For 9 crystals of four elements, the formation energy and maximum atomic spin moment given below were calculated with PBE+U in VASP.

| crystal | structure | formation energy (eV/atom) | max. spin moment of an atom (μB) |
|---|---|---|---|
| KEuFe4As4 | P4/mmm | −0.424 | 6.7 |
| RbK2Ni2O4 | Cmcm | −1.293 | 1.0 |
| NiAgSiO4 | P2_12_12_1 | −1.765 | 1.8 |
| Na2Li3Fe5O10 | P-1 | −1.881 | 4.3 |
| SrCr2SnO6 | Amm2 | −2.226 | 2.8 |
| BaScCo2O5 | P4/nmm | −2.352 | 2.9 |
| NaYMnO4 | Pbcm | −2.608 | 3.0 |
| Rb3CrSi2O7 | C2/c | −2.621 | 2.9 |
| SrVFeF10 | Pc | −3.014 | 3.8 |

Ranked by formation energy, the crystals show no orderly sequence in maximum atomic spin moment. The maximum atomic spin moment ranges from 1.0 μB for RbK2Ni2O4 to 6.7 μB for KEuFe4As4. Of the crystals listed, 3 contain iron. Their maximum atomic spin moment averages 4.9 μB, that of the others 2.4 μB.

These calculations say nothing about whether each crystal can be made. Some of them exist only on paper.